# Computed formation energy and density of states near the Fermi level for a set of crystals that contain magnesium

This entry collects formation energy and density of states near the Fermi level for 15 crystals that contain magnesium. The values come from vdW-DF-cx calculations carried out in SIESTA 5.4.2.

```
crystal	formation energy (eV/atom)	DOS within 0.2 eV of the Fermi level (states/eV per atom)
Mg2Co3O5 (I-4m2)	-1.567	0.691
MgCuO2 (P4/mmm)	-1.563	0.179
Mg2CdSn2S5 (I4/mmm)	-1.011	0.139
MgCuSeS (P3m1)	-0.690	0.569
CaLi4MgSn2 (R-3m)	-0.447	0.132
LiMgSb (half-Heusler)	-0.374	0.198
MgCuSb (P6_3/mmc)	-0.061	0.131
Mg7Sn (P-6m2)	-0.059	0.454
MgIn3 (Cu3Au type)	-0.054	0.393
LiMg7 (P-6m2)	-0.017	0.383
Mg7Al (P-6m2)	0.010	0.410
Na2MgCd (P6_3/mmc)	0.020	0.503
Mg4SiPb (R3m)	0.044	0.335
LiMgCd (half-Heusler)	0.133	0.495
LiMgAl (half-Heusler)	0.238	0.501
```

The density of states near the Fermi level and the formation energy do not appear to be related in any consistent way here. The 3 crystals that contain tin have a mean density of states near the Fermi level of 0.242 states/eV per atom. For the remainder the mean is 0.399 states/eV per atom. Mg2Co3O5 has the highest density of states near the Fermi level in the table, at 0.691 states/eV per atom, while MgCuSb has the lowest, at 0.131 states/eV per atom.